Results for crystals with the rock-salt structure: band gaps

We calculated band gaps for 8 crystals with the rock-salt structure with PBE0@PBE in GPAW, and the results are collected in the table below. The geometries were taken as relaxed with PBE, a different method from the one used for these results. Unlike the other columns, mean atomic mass follows from the chemical formula alone.

| crystal | band gap (eV) | mean atomic mass (u) |
|---|---|---|
| CaS | 4.30 | 36.07 |
| NaF | 9.02 | 20.99 |
| SrTe | 3.22 | 107.61 |
| MgO | 6.92 | 20.15 |
| MgTe | 1.70 | 75.95 |
| CaO | 6.39 | 28.04 |
| BaO | 4.28 | 76.66 |
| SrO | 5.76 | 51.81 |

Sorting by mean atomic mass mostly sorts by band gap in reverse: crystals with a higher mean atomic mass generally show a smaller band gap. NaF goes against this: its mean atomic mass is higher than that of MgO (20.99 u against 20.15 u), yet its band gap is larger (9.02 eV against 6.92 eV). Going down the group in the series MgO 6.92 eV, CaO 6.39 eV, SrO 5.76 eV, BaO 4.28 eV, the band gap falls at every step.